**Crystals that contain caesium and their density, band gap and volume per atom**

We consider here 8 crystals that contain caesium, whose density, band gap and volume per atom were computed with r2SCAN+D3(BJ) in the unnamed plane-wave code and are listed in the table that follows.

| crystal | density (g/cm³) | band gap (eV) | volume per atom (Å³) |
|---|---|---|---|
| Cs2AuPBr6 (P4/mmm) | 5.184 | 0.0 | 31.2 |
| CsNaSe (half-Heusler) | 3.283 | 2.0 | 39.6 |
| Cs2AuPCl6 (P4/mmm) | 4.335 | 0.0 | 27.1 |
| Cs4CdAsP (R3m) | 3.875 | 1.0 | 45.9 |
| Cs2SiF6 (Fm-3m) | 3.944 | 8.2 | 19.1 |
| Cs2O (R-3m) | 4.768 | 1.5 | 32.7 |
| CsKNa2Se2 (P-4m2) | 2.942 | 2.0 | 35.4 |
| Cs2AuPI6 (P4/mmm) | 5.502 | 0.0 | 37.9 |

There is a general tendency for the density to be lower in those crystals whose band gap is larger. Compare Cs2SiF6 with CsNaSe. With 8.2 eV against 2.0 eV, Cs2SiF6 has a larger band gap, yet its density of 3.944 g/cm³ is higher than the 3.283 g/cm³ of CsNaSe. If one separates the 4 crystals that contain phosphorus from the others, the mean band gap is 0.2 eV in the first group and 3.4 eV in the second.

Not all of these crystals need be obtainable in practice, and calculations of this sort cannot settle the matter. Some exist only on paper.